Each row of the table is one of 6 point defects in crystals that contain lead. The columns give the change in volume per atom and distance to the site's neighbours from SevenNet-0+D3(BJ) calculations. SevenNet was used for all of them.

| crystal | crystal structure | defect | change in volume (%) | mean distance to neighbours (Å) |
|---|---|---|---|---|
| Pb3O4 | Pbam | P-doped, cell of 28 atoms | -6.426 | 1.776 |
| ZrTiPb2O6 | Pmm2 | 8.33% P | 7.062 | 2.656 |
| ZrTi2Pb3O9 | Pmm2 | Sb-doped, cell of 30 atoms | -1.712 | 2.569 |
| PbO2 | Pbcn | N-doped, cell of 24 atoms | 0.157 | 2.263 |
| HfTiPb2O6 | Pmm2 | Zr-doped, cell of 40 atoms | 0.674 | 2.109 |
| Sr3PbO | Pm-3m | Cl-doped, cell of 35 atoms | 3.365 | 2.838 |

Crystals with a larger distance to the site's neighbours mostly have a larger change in volume per atom as well. This is a tendency, not a strict rule. Compare Sb-doped ZrTi2Pb3O9 with Zr-doped HfTiPb2O6. The distance to the site's neighbours of Sb-doped ZrTi2Pb3O9 is larger, 2.569 Å against 2.109 Å. But the change in volume per atom of Sb-doped ZrTi2Pb3O9 is smaller, -1.712 % against 0.674 %. Of all crystals in the table, Cl-doped Sr3PbO has the largest distance to the site's neighbours, at 2.838 Å. The smallest distance to the site's neighbours belongs to P-doped Pb3O4, at 1.776 Å.